## Crystals of space group R-3m that contain fluorine: calculated elastic constant C12, elastic constant C33, formation energy and maximum zone-centre phonon frequency without LO shift

For 13 crystals of space group R-3m that contain fluorine, the elastic constant C12, elastic constant C33, formation energy and maximum zone-centre phonon frequency without LO shift given below were calculated with PET-MAD-S 1.6 using UPET 0.3.1.

<table>
<tr><th>crystal</th><th>C12 (GPa)</th><th>C33 (GPa)</th><th>formation energy (eV/atom)</th><th>max. phonon at Γ, no LO shift (cm⁻¹)</th></tr>
<tr><td>Li4AuF5</td><td>90.59</td><td>170.06</td><td>−2.643</td><td>593</td></tr>
<tr><td>Ag4AsF</td><td>83.09</td><td>168.14</td><td>−0.270</td><td>310</td></tr>
<tr><td>SrMgF4</td><td>94.51</td><td>151.25</td><td>−3.902</td><td>423</td></tr>
<tr><td>Ga2SbF</td><td>92.47</td><td>89.25</td><td>−0.581</td><td>135</td></tr>
<tr><td>NaAsF4</td><td>71.57</td><td>82.67</td><td>−2.300</td><td>437</td></tr>
<tr><td>Li4AsF</td><td>22.15</td><td>79.65</td><td>−1.414</td><td>628</td></tr>
<tr><td>Na4AsF</td><td>19.11</td><td>78.46</td><td>−1.183</td><td>424</td></tr>
<tr><td>NaYF4</td><td>46.71</td><td>72.63</td><td>−3.974</td><td>457</td></tr>
<tr><td>Ca2SbF</td><td>61.74</td><td>59.81</td><td>−1.966</td><td>225</td></tr>
<tr><td>LiYF4</td><td>59.08</td><td>51.29</td><td>−3.916</td><td>476</td></tr>
<tr><td>BaCdCl2F2</td><td>62.32</td><td>41.02</td><td>−2.367</td><td>255</td></tr>
<tr><td>K4AsF</td><td>17.35</td><td>40.94</td><td>−1.162</td><td>349</td></tr>
<tr><td>BaMgCl2F2</td><td>49.87</td><td>7.99</td><td>−2.754</td><td>344</td></tr>
</table>

A higher elastic constant C12 tends to go with a higher elastic constant C33 in this table. BaCdCl2F2 and Li4AsF go against this tendency: BaCdCl2F2 has the higher elastic constant C12 (62.32 GPa against 22.15 GPa), yet its elastic constant C33, 41.02 GPa, is lower than that of Li4AsF, 79.65 GPa.

LiYF4 and Na4AsF also do not follow the rule. Judged by elastic constant C12, LiYF4 ranks above Na4AsF (59.08 GPa against 19.11 GPa), whereas its elastic constant C33 is lower than that of Na4AsF, at 51.29 GPa compared with 78.46 GPa. Of the crystals listed, 5 contain arsenic. Their mean elastic constant C12 is 42.65 GPa, compared with 69.66 GPa for the others.